The table lists the work function and density of states near the Fermi level of 7 films with (001) faces that contain carbon, as calculated with PBE in SIESTA 5.4.2. Relaxation of the crystal structures had been carried out with PBEsol before these calculations.

| crystal | crystal structure | film | work function (eV) | DOS within 0.2 eV of the Fermi level (states/eV per atom) |
|---|---|---|---|---|
| TiC(001) | rock salt | 8.6 Å | 4.3 | 0.177 |
| TaC(001) | rock salt | 4.4 Å | 3.0 | 0.311 |
| Zr2Ta3C5(001) | – | 11 Å, Zr at the surface | 2.8 | 0.331 |
| Hf3C2N(001) | Immm | 9.7 Å | 3.4 | 0.401 |
| Ta3V2C5(001) | – | 11 Å, V at the surface | 4.3 | 0.439 |
| Mo2C(001) | Pbcn | 7.8 Å | 3.2 | 0.757 |
| Fe2C(001) | Pnnm | 5.6 Å | 4.1 | 0.822 |

The work function and the density of states near the Fermi level vary largely independently of each other in the table.